Computed substitution energy and density of states near the Fermi level of lithium-doped crystals

The table lists substitution energy and density of states near the Fermi level for 15 lithium-doped crystals, all calculated with r2SCAN in VASP 6.6.1.

```json
[
  {"crystal": "AuSb2", "crystal structure": "Pa-3", "defect": "Li-doped, cell of 24 atoms", "substitution energy (eV)": -0.017, "DOS within 0.4 eV of the Fermi level (states/eV per atom)": 0.38},
  {"crystal": "In2Au", "crystal structure": "antifluorite", "defect": "Li-doped, cell of 24 atoms", "substitution energy (eV)": 0.648, "DOS within 0.4 eV of the Fermi level (states/eV per atom)": 0.31},
  {"crystal": "Ti3Au", "crystal structure": "Pm-3n", "defect": "Li-doped, cell of 32 atoms", "substitution energy (eV)": 3.106, "DOS within 0.4 eV of the Fermi level (states/eV per atom)": 1.06},
  {"crystal": "PtTe", "crystal structure": "NiAs type", "defect": "Li-doped, cell of 32 atoms", "substitution energy (eV)": -1.470, "DOS within 0.4 eV of the Fermi level (states/eV per atom)": 0.51},
  {"crystal": "CdSnB4", "crystal structure": "Pmmm", "defect": "Li-doped, cell of 24 atoms", "substitution energy (eV)": -1.883, "DOS within 0.4 eV of the Fermi level (states/eV per atom)": 0.25},
  {"crystal": "LuAl7Au3", "crystal structure": "R-3c", "defect": "Li-doped, cell of 44 atoms", "substitution energy (eV)": 2.092, "DOS within 0.4 eV of the Fermi level (states/eV per atom)": 0.18},
  {"crystal": "IrO2", "crystal structure": "P4_2/mnm", "defect": "Li-doped, cell of 24 atoms", "substitution energy (eV)": -1.105, "DOS within 0.4 eV of the Fermi level (states/eV per atom)": 0.46},
  {"crystal": "Ba3Al3Ga2", "crystal structure": "P6_3/mmc", "defect": "Li-doped, cell of 32 atoms", "substitution energy (eV)": 1.410, "DOS within 0.4 eV of the Fermi level (states/eV per atom)": 0.44},
  {"crystal": "ZnCu", "crystal structure": "CsCl type", "defect": "Li-doped, cell of 32 atoms", "substitution energy (eV)": 0.018, "DOS within 0.4 eV of the Fermi level (states/eV per atom)": 0.25},
  {"crystal": "Pd2Si", "crystal structure": "P-62m", "defect": "Li-doped, cell of 27 atoms", "substitution energy (eV)": 0.385, "DOS within 0.4 eV of the Fermi level (states/eV per atom)": 0.18},
  {"crystal": "YAlNi", "crystal structure": "P-62m", "defect": "Li-doped, cell of 27 atoms", "substitution energy (eV)": 1.212, "DOS within 0.4 eV of the Fermi level (states/eV per atom)": 0.70},
  {"crystal": "NaCu2", "crystal structure": "cubic Laves", "defect": "Li-doped, cell of 24 atoms", "substitution energy (eV)": 0.064, "DOS within 0.4 eV of the Fermi level (states/eV per atom)": 0.27},
  {"crystal": "LaMgGa", "crystal structure": "P-62m", "defect": "Li-doped, cell of 27 atoms", "substitution energy (eV)": 0.154, "DOS within 0.4 eV of the Fermi level (states/eV per atom)": 0.42},
  {"crystal": "MgHfB4", "crystal structure": "Pmmm", "defect": "Li-doped, cell of 24 atoms", "substitution energy (eV)": 0.224, "DOS within 0.4 eV of the Fermi level (states/eV per atom)": 0.21},
  {"crystal": "Mg2Sc", "crystal structure": "P6_3/mmc", "defect": "Li-doped, cell of 24 atoms", "substitution energy (eV)": 0.219, "DOS within 0.4 eV of the Fermi level (states/eV per atom)": 0.98}
]
```

For this set, substitution energy shows no obvious dependence on density of states near the Fermi level.

Neutral defects throughout, and the energies assume atoms are exchanged with the pure elements.